Calculations with r2SCAN in VASP 6.6.1 provided the minimum direct gaps of 16 crystals that contain yttrium, which are presented in the following table. The geometries were taken from an earlier relaxation with PBEsol. Unlike the other columns, the mean atomic mass is not a result of the calculations but is obtained from the formula of each crystal.

| crystal | structure | mean atomic mass (u) | minimum direct gap (eV) |
|---|---|---|---|
| YPO4 | I4_1/amd | 30.6 | 6.88 |
| YTaO4 | C2/c | 55.6 | 4.64 |
| La3YO6 | Cm | 60.2 | 4.40 |
| La2YCu3O6 | C2/m | 54.4 | 2.85 |
| Y2TeO2 | I4/mmm | 67.5 | 2.84 |
| YScAl2In2N6 | P3m1 | 41.8 | 2.43 |
| Y2AlN3 | P-3m1 | 41.1 | 1.91 |
| Y3AlGaN5 | Cm | 43.3 | 1.88 |
| YScIn2N4 | R3m | 52.4 | 1.86 |
| Y5AlN6 | P-6m2 | 46.3 | 1.52 |
| YAlN2 | Pm | 36.0 | 1.45 |
| Y3Sc2AlN6 | Cm | 39.0 | 1.17 |
| Lu2YBiO6 | P4/mmm | 74.4 | 0.71 |
| RbYCdN2 | P222 | 63.0 | 0.66 |
| YSc4InN6 | P4mm | 39.0 | 0.52 |
| YSc4GaN6 | P4mm | 35.2 | 0.41 |

With a minimum direct gap of 6.88 eV, YPO4 stands at the top of the set. YSc4GaN6 stands at the bottom, with 0.41 eV. For the crystals listed, minimum direct gap and mean atomic mass appear to be unrelated, at least in any clear way. The 6 crystals that contain oxygen have a mean minimum direct gap of 3.72 eV, compared with 1.38 eV for the remaining ones.